### Longitudinal speed of sound, formation energy and elastic constant C44 across crystals of space group P4/mmm

Each row holds one of 10 crystals of space group P4/mmm, with its longitudinal speed of sound, formation energy and elastic constant C44 as calculated by SevenNet-0 in SevenNet.

| crystal | longitudinal speed of sound (km/s) | formation energy (eV/atom) | C44 (GPa) |
|---|---|---|---|
| SrCaTi2O6 | 8.3 | −3.15 | 91.05 |
| ZrTiN2 | 8.2 | −1.69 | 75.58 |
| Ca2SO | 6.8 | −2.32 | 40.85 |
| SrCaSn2O6 | 6.6 | −2.17 | 66.60 |
| CsLaGe2O6 | 6.1 | −1.96 | 107.50 |
| TaMoC2 | 5.8 | −0.26 | 45.42 |
| TiCo6Mo | 5.5 | −0.17 | 79.97 |
| TaCo2Ru | 4.9 | −0.20 | 78.50 |
| TaCo2Ir | 4.5 | −0.35 | 72.10 |
| TaNbCo2 | 4.2 | −0.09 | 15.44 |

The table's highest formation energy belongs to TaNbCo2 (−0.09 eV/atom), its lowest to SrCaTi2O6 (−3.15 eV/atom). Crystals with a higher formation energy mostly have a lower longitudinal speed of sound.

Compare ZrTiN2 with SrCaSn2O6: ZrTiN2 has a higher formation energy (−1.69 eV/atom against −2.17 eV/atom), and still its longitudinal speed of sound is higher (8.2 km/s against 6.6 km/s). For the 4 crystals that contain oxygen, the formation energy averages −2.40 eV/atom, compared with −0.46 eV/atom for the rest.